**Table of crystals that contain hafnium with transverse speed of sound, Young's modulus and volume per atom**

The following table holds transverse speed of sound, Young's modulus and volume per atom of 15 crystals that contain hafnium, as computed with PET-OMAD-S in UPET.

| crystal | structure | transverse speed of sound (km/s) | Young's modulus (GPa) | volume per atom (Å³) |
|---|---|---|---|---|
| HfH2 | I4/mmm | 1.616 | 86.49 | 8.5 |
| HfTi | P4/mmm | 1.666 | 74.38 | 19.1 |
| HfTlIrRu | F-43m | 2.267 | 226.27 | 16.8 |
| HfSi3GeSnN8 | Pm | 3.006 | 130.47 | 12.6 |
| HfSiGeN4 | Pm | 3.014 | 152.36 | 12.9 |
| Hf4CN2 | Cmme | 3.040 | 311.93 | 13.3 |
| HfTaAlC | P-3m1 | 3.048 | 249.71 | 15.2 |
| Zr2Hf2Si4Se3S | I4mm | 3.224 | 187.33 | 17.4 |
| HfTa2NbC4 | P2/m | 3.549 | 400.19 | 11.2 |
| Zr2Hf3N5 | Immm | 3.612 | 372.70 | 11.5 |
| HfMoN2 | P-3m1 | 3.618 | 389.74 | 10.7 |
| Zr3Hf5C2N6 | Pm | 3.672 | 377.58 | 11.8 |
| ScHfCo4Si4 | Cmmm | 3.696 | 250.19 | 13.1 |
| HfNbAlN3 | P-3m1 | 3.981 | 371.92 | 10.2 |
| ZrHfTi2Si8 | Cm | 4.172 | 228.98 | 15.0 |

- Among these crystals, ZrHfTi2Si8 shows the highest transverse speed of sound (4.172 km/s), while HfH2 shows the lowest (1.616 km/s).
- The transverse speed of sound and the Young's modulus tend to rise together here: a higher transverse speed of sound usually comes with a higher Young's modulus.
- ZrHfTi2Si8 and HfTa2NbC4 do not fit the tendency. With the higher transverse speed of sound (4.172 km/s against 3.549 km/s), ZrHfTi2Si8 still has the lower Young's modulus (228.98 GPa against 400.19 GPa).
- For the 4 entries that contain zirconium, the mean transverse speed of sound comes to 3.670 km/s. The other entries give 2.955 km/s.
- A close match in transverse speed of sound (3.006 km/s for HfSi3GeSnN8, 3.040 km/s for Hf4CN2) goes with a clear difference in Young's modulus (130.47 GPa against 311.93 GPa).